# Crystals of space group P-6m2: density and volume per atom

This table gives calculated values of density and volume per atom for 15 crystals of space group P-6m2. The calculations were done with PBEsol in CP2K. The mean atomic mass is fixed by the formula alone, so it does not depend on the calculations.

| crystal | mean atomic mass (u) | density (g/cm³) | volume per atom (Å³) |
|---|---|---|---|
| Na6PN | 22.87 | 1.870 | 20.3 |
| Si5C | 25.41 | 2.534 | 16.6 |
| Si5Sn | 43.19 | 3.181 | 22.5 |
| Y5AlAs6 | 76.75 | 4.438 | 28.7 |
| Ba2Ti2Te3Se3 | 99.01 | 5.722 | 28.7 |
| La2HSe2F | 75.96 | 6.283 | 20.1 |
| Ba2Ag2BiSb | 136.86 | 6.998 | 32.5 |
| V6GeSn | 62.12 | 7.154 | 14.4 |
| Al2Ru3 | 71.43 | 7.724 | 15.4 |
| HfTi3N4 | 47.26 | 7.947 | 9.9 |
| Ni4SiGe | 55.91 | 8.346 | 11.1 |
| CrMo2N3 | 47.65 | 8.511 | 9.3 |
| HfNb3N4 | 64.15 | 9.903 | 10.8 |
| Ni4PtGe | 83.75 | 11.569 | 12.0 |
| RhRu9 | 101.25 | 12.543 | 13.4 |

The density ranges from 1.870 g/cm³ for Na6PN up to 12.543 g/cm³ for RhRu9. As a rule, crystals with a higher density have a smaller volume per atom, though there are exceptions.

Not every pair follows this. The volume per atom of Ba2Ag2BiSb (32.5 Å³) is larger than that of Si5C (16.6 Å³), even though Ba2Ag2BiSb has a higher density, 6.998 g/cm³ against 2.534 g/cm³. Although the atoms in Ba2Ag2BiSb take up more room than those in Si5C, Ba2Ag2BiSb is denser. This is because its mean atomic mass is 136.86 u, compared with 25.41 u for Si5C, and density is simply mean atomic mass over volume per atom. RhRu9 and HfTi3N4 form another exception: RhRu9 has the higher density (12.543 g/cm³ against 7.947 g/cm³), yet its volume per atom of 13.4 Å³ is larger than that of HfTi3N4, which is 9.9 Å³. RhRu9 has more room per atom than HfTi3N4, yet it is the denser of the two. Its atoms are heavier on average, at 101.25 u compared with 47.26 u, and since density is mean atomic mass divided by volume per atom, that is enough to account for it. Among the crystals in the table, 3 contain silicon. Their mean density is 4.687 g/cm³, whereas the mean for the others is 7.555 g/cm³. It is worth remembering that not all of these crystals need to be makeable, and calculations of this kind cannot tell us which are. Some exist only on paper.